# Computed electron affinity, minimum direct gap and ionisation energy of selected films with (100) faces

Listed here are 10 films with (100) faces together with their electron affinity, minimum direct gap and ionisation energy. The values come from HSE06@PBE calculations run in GPAW 26.7.0. Structural relaxation was done beforehand, with PBE.

```
crystal       crystal structure                    film  electron affinity (eV)  minimum direct gap (eV)  ionisation energy (eV)
SiO2(100)                rutile                   8.5 Å                     3.5                    6.539                   10.04
SnSiO4(100)                   –   9 Å, O at the surface                     5.2                    3.587                    8.78
TaNbO5(100)              Pmn2_1                   9.6 Å                     3.4                    4.191                    7.43
LiSiNO(100)              Pca2_1                  13.1 Å                     1.9                    5.129                    7.00
Zn2CdS3(100)              I-4m2                   5.9 Å                     3.6                    2.989                    6.62
Mg3ZnO4(100)                  –  8 Å, Mg at the surface                     2.2                    4.425                    6.24
GaInP2(100)              Pmn2_1                   4.0 Å                     3.4                    2.728                    6.15
Si3Ge(100)                 P2/m         6.4 Å, H-capped                     3.2                    2.083                    5.20
Si4GeSn(100)               Imm2         4.0 Å, H-capped                     2.9                    2.260                    5.17
Si2Ge(100)                 C2/m        17.7 Å, H-capped                     3.5                    1.462                    4.85
```

In most cases, a crystal whose minimum direct gap is larger also has a higher ionisation energy. One exception is LiSiNO(100). Its minimum direct gap of 5.129 eV is larger than the 3.587 eV of SnSiO4(100), but its ionisation energy, 7.00 eV, is lower than that of SnSiO4(100), 8.78 eV.